### Computed lattice parameter a, effective hole mass and effective electron mass for a set of crystals with the rock-salt structure

Each row gives the calculated lattice parameter a, effective hole mass and effective electron mass for one of 6 crystals with the rock-salt structure. The calculations used optB88-vdW, run in SIESTA 5.4.2.

| crystal | a (Å) | hole mass (mₑ) | electron mass (mₑ) |
|---|---|---|---|
| LiCl | 5.1466 | 1.354 | 0.4 |
| NaBr | 5.9771 | 1.003 | 0.3 |
| KI | 6.9786 | 0.956 | 0.3 |
| KCl | 6.2473 | 1.579 | 0.4 |
| BaTe | 7.0283 | 0.371 | 0.3 |
| KBr | 6.5483 | 1.253 | 0.4 |

The lattice parameter a ranges from 5.1466 Å for LiCl to 7.0283 Å for BaTe. Where the lattice parameter a is larger, the effective hole mass is mostly smaller.

Compare KCl and LiCl. The lattice parameter a is larger for KCl (6.2473 Å) than for LiCl (5.1466 Å), while the effective hole mass is larger for KCl (1.579 mₑ) than for LiCl (1.354 mₑ). With almost equal lattice parameters a, 6.9786 Å for KI and 7.0283 Å for BaTe, the two crystals still differ markedly in effective hole mass: 0.956 mₑ against 0.371 mₑ.